We report the effective electron mass, effective hole mass and minimum direct gap of 8 crystals of four elements. The values were obtained from PBE+D3 calculations in SIESTA. The crystal structures had been relaxed beforehand with a different method, PBE. The mean atomic mass in the table is not a result of the calculations. It follows directly from the chemical formula.

```
crystal              electron mass (mₑ)  hole mass (mₑ)  minimum direct gap (eV)  mean atomic mass (u)
ZnAl6SiN8 (Pm)                    0.292           1.248                     3.90                 22.96
AlGaIn2O6 (R3)                    0.211           1.736                     1.93                 42.23
AlInCdO4 (R3m)                    0.206           3.013                     1.04                 45.46
AlGaInAs3 (Cm)                    0.033           0.082                     0.44                 72.72
AlGaIn2Se6 (Cm)                   0.157           0.931                     0.86                 80.02
Cs2InCuBr6 (I4/mmm)               2.290           1.009                     1.03                 92.36
Cs2CdSnI6 (P4/m)                  0.357           0.318                     1.50                125.83
Cs2SnPbI6 (P4/m)                  0.161           0.153                     1.02                135.31
```

Of all crystals listed, Cs2InCuBr6 has the largest effective electron mass (2.290 mₑ), while AlGaInAs3 has the smallest effective electron mass (0.033 mₑ). In most cases, the crystals with the larger minimum direct gap also have the larger effective electron mass.

The tendency does not hold for AlGaIn2O6 and Cs2InCuBr6. Although AlGaIn2O6 has a larger minimum direct gap, 1.93 eV compared with 1.03 eV, its effective electron mass of 0.211 mₑ is smaller than the 2.290 mₑ of Cs2InCuBr6. The minimum direct gap is almost equal for Cs2InCuBr6 (1.03 eV) and Cs2SnPbI6 (1.02 eV), whereas the effective electron mass is 2.290 mₑ and 0.161 mₑ, respectively.